**Calculated band gaps of crystals of space group Fm-3m**

Calculated values of the band gaps are reported for 8 crystals of space group Fm-3m. Elk 10.4.9 was used throughout, with AM05 as the method. The structures used here were obtained from a preceding relaxation with r2SCAN. The values of the mean atomic mass follow from the formula of each crystal and are not computed quantities.

```json
[
  {"crystal": "Ca6SiGeN2", "mean atomic mass (u)": 36.92, "band gap (eV)": 0.000},
  {"crystal": "TiGe2SnO6", "mean atomic mass (u)": 40.78, "band gap (eV)": 1.838},
  {"crystal": "Ca6SiBiN2", "mean atomic mass (u)": 50.55, "band gap (eV)": 0.000},
  {"crystal": "Ba2ZrTiO6", "mean atomic mass (u)": 50.97, "band gap (eV)": 2.337},
  {"crystal": "Cs2SnCl6", "mean atomic mass (u)": 66.36, "band gap (eV)": 2.676},
  {"crystal": "TiSnPb2O6", "mean atomic mass (u)": 67.70, "band gap (eV)": 2.620},
  {"crystal": "Ba2ZrTiSe6", "mean atomic mass (u)": 88.76, "band gap (eV)": 0.000},
  {"crystal": "HfTaIr6", "mean atomic mass (u)": 189.09, "band gap (eV)": 0.000}
]
```

The 3 crystals that contain tin have a mean band gap of 2.378 eV, compared with 0.467 eV for the others. For the crystals in the table, the band gap gives no clear indication of the mean atomic mass.